Using VASP 6.6.1, I obtained the minimum direct gap and effective hole mass of 9 crystals of three elements at the PBE+D3(BJ) level. These calculated values are listed in the table. For the geometries, I used structures relaxed beforehand with a different method, PBEsol. The mean atomic mass follows from the formula and does not depend on the calculations.

\begin{tabular}{lrrrr}
\hline
crystal & structure & minimum direct gap (eV) & hole mass (mₑ) & mean atomic mass (u) \\
\hline
K6ICl5 & Cmmm & 4.64 & 1.50 & 44.89 \\
Si3GeO8 & C2/m & 3.91 & 1.28 & 23.74 \\
BiSbO4 & P2\_1/c & 1.59 & 1.25 & 65.79 \\
NaLiS2 & P3m1 & 1.24 & 1.46 & 23.51 \\
Na3LiS4 & P-6m2 & 1.18 & 0.86 & 25.52 \\
BaLi4N2 & I4\_1/amd & 1.09 & 2.00 & 27.59 \\
Na3Cu5O4 & Cm & 0.91 & 0.96 & 37.56 \\
AlGa2As3 & P-4m2 & 0.82 & 0.13 & 65.20 \\
Tl3Cu5O4 & Cm & 0.41 & 0.52 & 82.91 \\
\hline
\end{tabular}

Crystals with a larger minimum direct gap tend to have a larger effective hole mass as well, although the trend is not strict. I find a departure from this tendency in Si3GeO8 and BaLi4N2. The minimum direct gap is 3.91 eV for Si3GeO8 and 1.09 eV for BaLi4N2, so it is larger for Si3GeO8, yet the effective hole mass of Si3GeO8, 1.28 mₑ, is smaller than the 2.00 mₑ of BaLi4N2. The effective hole mass ranges from 0.13 mₑ for AlGa2As3 to 2.00 mₑ for BaLi4N2.